## The ionisation energy, minimum direct gap and electron affinity of films that contain zirconium

Using HSE06@PBE calculations run in GPAW, the ionisation energy, minimum direct gap and electron affinity were determined for 18 films that contain zirconium. The results are shown below. The crystal structures used here had been relaxed beforehand with PBEsol.

```json
[
  {"crystal": "Ba2ZrO4(001)", "crystal structure": "I4/mmm", "film": "20.2 Å", "ionisation energy (eV)": 5.01, "minimum direct gap (eV)": 4.343, "electron affinity (eV)": 0.824},
  {"crystal": "ZrNF(001)", "crystal structure": "P2_1/c", "film": "10.6 Å", "ionisation energy (eV)": 3.68, "minimum direct gap (eV)": 2.453, "electron affinity (eV)": 1.223},
  {"crystal": "Zr3Hf2O10(110)", "crystal structure": "–", "film": "7 Å, Hf at the surface", "ionisation energy (eV)": 7.25, "minimum direct gap (eV)": 5.248, "electron affinity (eV)": 2.005},
  {"crystal": "ZrO2(110)", "crystal structure": "I4_1/amd", "film": "5.7 Å", "ionisation energy (eV)": 7.92, "minimum direct gap (eV)": 5.798, "electron affinity (eV)": 2.125},
  {"crystal": "Zr3Si3Br2N6F4(010)", "crystal structure": "–", "film": "7 Å, Br at the surface", "ionisation energy (eV)": 6.63, "minimum direct gap (eV)": 4.291, "electron affinity (eV)": 2.337},
  {"crystal": "Ba2ZrS4(100)", "crystal structure": "I4/mmm", "film": "4.9 Å", "ionisation energy (eV)": 5.41, "minimum direct gap (eV)": 2.933, "electron affinity (eV)": 2.515},
  {"crystal": "ZrSO(001)", "crystal structure": "P2_13", "film": "5.7 Å", "ionisation energy (eV)": 6.09, "minimum direct gap (eV)": 3.676, "electron affinity (eV)": 2.594},
  {"crystal": "ZrSe2(100)", "crystal structure": "Pca2_1", "film": "6.7 Å", "ionisation energy (eV)": 4.50, "minimum direct gap (eV)": 1.732, "electron affinity (eV)": 2.863},
  {"crystal": "ZrHfO4(010)", "crystal structure": "P2_1/c", "film": "7.3 Å", "ionisation energy (eV)": 8.69, "minimum direct gap (eV)": 5.686, "electron affinity (eV)": 3.095},
  {"crystal": "ZrSiO4(110)", "crystal structure": "I4_1/amd", "film": "4.7 Å", "ionisation energy (eV)": 9.05, "minimum direct gap (eV)": 5.941, "electron affinity (eV)": 3.104},
  {"crystal": "ZrSiSeO3(110)", "crystal structure": "–", "film": "9 Å, Se at the surface", "ionisation energy (eV)": 5.79, "minimum direct gap (eV)": 2.948, "electron affinity (eV)": 3.356},
  {"crystal": "ZrSi3O8(010)", "crystal structure": "Cmmm", "film": "9.5 Å", "ionisation energy (eV)": 7.99, "minimum direct gap (eV)": 4.487, "electron affinity (eV)": 3.502},
  {"crystal": "ZrSiSO3(110)", "crystal structure": "–", "film": "9 Å, S at the surface", "ionisation energy (eV)": 7.07, "minimum direct gap (eV)": 3.646, "electron affinity (eV)": 3.654},
  {"crystal": "Zr3Ge2O10(001)", "crystal structure": "–", "film": "8 Å, Ge at the surface", "ionisation energy (eV)": 8.30, "minimum direct gap (eV)": 4.412, "electron affinity (eV)": 3.887},
  {"crystal": "BaZrS3(100)", "crystal structure": "Pnma", "film": "14.2 Å", "ionisation energy (eV)": 6.56, "minimum direct gap (eV)": 2.282, "electron affinity (eV)": 4.277},
  {"crystal": "Zr3S2O4(100)", "crystal structure": "–", "film": "8 Å, S at the surface", "ionisation energy (eV)": 7.17, "minimum direct gap (eV)": 3.124, "electron affinity (eV)": 4.647},
  {"crystal": "ZrHfS4(010)", "crystal structure": "P2_1/c", "film": "9.4 Å", "ionisation energy (eV)": 6.94, "minimum direct gap (eV)": 1.836, "electron affinity (eV)": 5.108},
  {"crystal": "ZrGeO4(100)", "crystal structure": "Cmmm", "film": "6.5 Å", "ionisation energy (eV)": 9.23, "minimum direct gap (eV)": 3.396, "electron affinity (eV)": 5.829}
]
```

- In these crystals, a higher ionisation energy generally goes along with a larger minimum direct gap.
- Comparing ZrHfS4(010) with Ba2ZrO4(001) shows a departure from the tendency: ZrHfS4(010) has the higher ionisation energy (6.94 eV versus 5.01 eV) but the smaller minimum direct gap (1.836 eV versus 4.343 eV).
- Likewise, ZrGeO4(100) does not follow the tendency when set beside Zr3Hf2O10(110). Its ionisation energy of 9.23 eV is higher than the 7.25 eV of Zr3Hf2O10(110), while its minimum direct gap, at 3.396 eV, is smaller than the 5.248 eV of Zr3Hf2O10(110).
- Among all entries, the highest ionisation energy is found for ZrGeO4(100) and the lowest ionisation energy for ZrNF(001), with values of 9.23 eV and 3.68 eV respectively.
- Separating the table into the 12 crystals that contain oxygen and the rest gives mean values of the ionisation energy of 7.46 eV and 5.62 eV respectively.
- Comparing Zr3Hf2O10(110) with Zr3S2O4(100) is instructive here: their ionisation energy differs only slightly, 7.25 eV against 7.17 eV, while their minimum direct gap is clearly different, 5.248 eV against 3.124 eV.